### Calculated densities of states near the Fermi level of crystals of space group P6/mmm

The table lists the densities of states near the Fermi level of 13 crystals of space group P6/mmm, calculated with LDA in FLEUR MaX-R8.1. Structures: relaxed with r2SCAN prior to these calculations. Mean atomic mass: computed from the formula, independent of the calculations.

```
crystal   mean atomic mass (u)  DOS within 0.2 eV of the Fermi level (states/eV per atom)
Nb4Al3                   64.65                                                      0.966
LaAg2                   118.22                                                      0.831
LaAu2                   177.62                                                      0.786
LaCu2                    88.67                                                      0.632
Ti4Al3                   38.92                                                      0.604
Al3Mo4                   66.39                                                      0.561
InBi2                   177.59                                                      0.518
CaCu5                    59.63                                                      0.431
RhPb                    155.06                                                      0.374
CdCu5                    71.69                                                      0.343
YB2                      36.84                                                      0.336
CaPt6B2                 136.91                                                      0.290
LaIr3Si2                128.62                                                      0.246
```

Nb4Al3 has the highest density of states near the Fermi level in the table, 0.966 states/eV per atom. The lowest is that of LaIr3Si2, 0.246 states/eV per atom. Within this set, the density of states near the Fermi level gives no useful indication of the mean atomic mass. Within the table, the 3 crystals that contain aluminium show a mean density of states near the Fermi level of 0.710 states/eV per atom, compared with 0.479 states/eV per atom for those that do not. Replacing one element by the next heavier member of its group does not move the density of states near the Fermi level consistently in one direction (LaCu2 0.632 states/eV per atom, LaAg2 0.831 states/eV per atom, LaAu2 0.786 states/eV per atom).